### Summary of distance to the site's neighbours and change in volume per atom for point defects in crystals that contain oxygen

We calculated the distance to the site's neighbours and change in volume per atom of 17 point defects in crystals that contain oxygen with SevenNet-l3i5, using SevenNet 0.13.0, and the results are given below.

| crystal | crystal structure | defect | mean distance to neighbours (Å) | change in volume (%) |
|---|---|---|---|---|
| Sr2TiTaO6 | P4/mmm | Na-doped, cell of 40 atoms | 2.88 | -0.90 |
| Ba2TiPbO6 | Fm-3m | Rb-doped, cell of 30 atoms | 3.01 | 0.21 |
| AlAgO2 | P6_3/mmc | N-doped, cell of 32 atoms | 1.98 | 0.24 |
| ZrHf3O8 | P2/m | N-doped, cell of 24 atoms | 2.13 | 0.66 |
| Re3MoO12 | P4/mmm | N-doped, cell of 32 atoms | 1.91 | 0.76 |
| ScAlCu2O4 | P2/m | 12.5% Cd | 2.06 | 1.46 |
| GeO2 | P3_121 | F-doped, cell of 27 atoms | 1.96 | 2.01 |
| MoSn3O8 | Cmmm | 3.12% P | 2.38 | 2.24 |
| SrCuO2 | Cmcm | 12.5% P | 2.20 | 2.30 |
| LaAlO3 | R-3c | Pd-doped, cell of 40 atoms | 2.06 | 2.66 |
| SnO2 | P4_2/mnm | Bi-doped, cell of 24 atoms | 2.20 | 3.05 |
| Li3BiO4 | P2/c | 12.5% F | 2.33 | 3.61 |
| Ta2O5 | Cmmm | 5% P | 2.30 | 4.01 |
| Sc2Ti2O7 | C2/m | 25% Pb | 2.34 | 4.22 |
| TiAl2O5 | Cmcm | Se-doped, cell of 48 atoms | 2.41 | 5.31 |
| LaYAlGaO6 | R3 | Cd-doped, cell of 40 atoms | 2.22 | 5.33 |
| ScAlO3 | R3c | 25% Pb | 2.34 | 11.54 |

No clear relation between distance to the site's neighbours and change in volume per atom showed up in this table. ScAlO3 with 25% Pb had the largest change in volume per atom, 11.54 %, and Na-doped Sr2TiTaO6 the smallest, -0.90 %.